Using MACE-MPA-0 as implemented in MACE, we obtain the mean nearest-neighbour distances of 19 crystals of space group Pmm2 that contain arsenic, shown in the table. Unlike the other columns, the mean atomic mass comes directly from the formula rather than from the calculations.

| crystal | mean atomic mass (u) | mean nearest-neighbour distance (Å) |
|---|---|---|
| AlIn2BAs4 | 70.89 | 2.3729 |
| Al8AsP7 | 31.72 | 2.3811 |
| CoIrAsP | 89.26 | 2.3823 |
| MnCoAs | 62.93 | 2.3828 |
| Ga4AsP3 | 55.84 | 2.3965 |
| Al4As3P | 45.46 | 2.4308 |
| Ga4As3P | 66.83 | 2.4341 |
| Al3Sb3AsP5 | 56.33 | 2.4535 |
| Al2In2AsP3 | 56.43 | 2.4549 |
| AlInAsP | 61.92 | 2.4684 |
| Al5GaAs6 | 54.51 | 2.4754 |
| GaTlAsP | 95.00 | 2.4901 |
| TaNb3AsP3 | 78.44 | 2.5314 |
| AlGaIn2As4 | 78.25 | 2.5452 |
| AlIn3As4 | 83.89 | 2.5789 |
| Ga4Sb3As | 89.89 | 2.5951 |
| In4As3P | 89.38 | 2.6317 |
| TaNb3Bi2As2 | 128.43 | 2.7050 |
| Ba2CoAgAs2 | 98.55 | 2.7731 |

Of all crystals listed, Ba2CoAgAs2 shows the largest mean nearest-neighbour distance, at 2.7731 Å, while AlIn2BAs4 shows the smallest, at 2.3729 Å. The mean atomic mass and the mean nearest-neighbour distance follow a common tendency, with a higher mean atomic mass generally going with a larger mean nearest-neighbour distance.

Compared with Al5GaAs6, CoIrAsP has a higher mean atomic mass (89.26 u against 54.51 u) but a smaller mean nearest-neighbour distance (2.3823 Å against 2.4754 Å), contrary to the trend. Moving one element down its group gives the series Al4As3P 2.4308 Å, Ga4As3P 2.4341 Å, In4As3P 2.6317 Å, and the mean nearest-neighbour distance grows at each step.